## Crystals that contain selenium and their calculated density, mean nearest-neighbour distance and minimum direct gap

The following values are calculated, not measured: density, mean nearest-neighbour distance and minimum direct gap for 11 crystals that contain selenium, obtained with PBEsol in VASP 6.6.1.

```
crystal             density (g/cm³)  mean nearest-neighbour distance (Å)  minimum direct gap (eV)
Be4Se3S (P-43m)                3.91                               2.1605                      2.4
ZnCdSeS (Pmm2)                 5.11                               2.4201                      0.9
Al2BiSe4 (P4/nnc)              5.17                               2.4876                      2.4
Ta3VSe16I2 (F222)              6.24                               2.5090                      0.3
ZnCd5Se6 (R3)                  5.61                               2.5544                      0.6
MgCd5Se6 (P3m1)                5.26                               2.6202                      0.7
Cd5HgSe6 (Cm)                  6.03                               2.6382                      0.2
Na2ZnSe2 (Ibam)                3.84                               2.6400                      1.8
Mg2Cd2Te3Se (Fmm2)             4.77                               2.6786                      1.3
CsNa3Se6 (Cm)                  4.11                               2.6811                      0.8
Rb4TiSe4 (P-43m)               3.68                               2.8458                      2.3
```

Crystals with a larger minimum direct gap tend to have a lower density, although the trend is not strict. An exception is Al2BiSe4: its minimum direct gap (2.4 eV) is larger than that of CsNa3Se6 (0.8 eV), yet its density (5.17 g/cm³) is higher than that of CsNa3Se6 (4.11 g/cm³). For the 5 crystals that contain cadmium, the minimum direct gap averages 0.7 eV. The remaining crystals average 1.7 eV.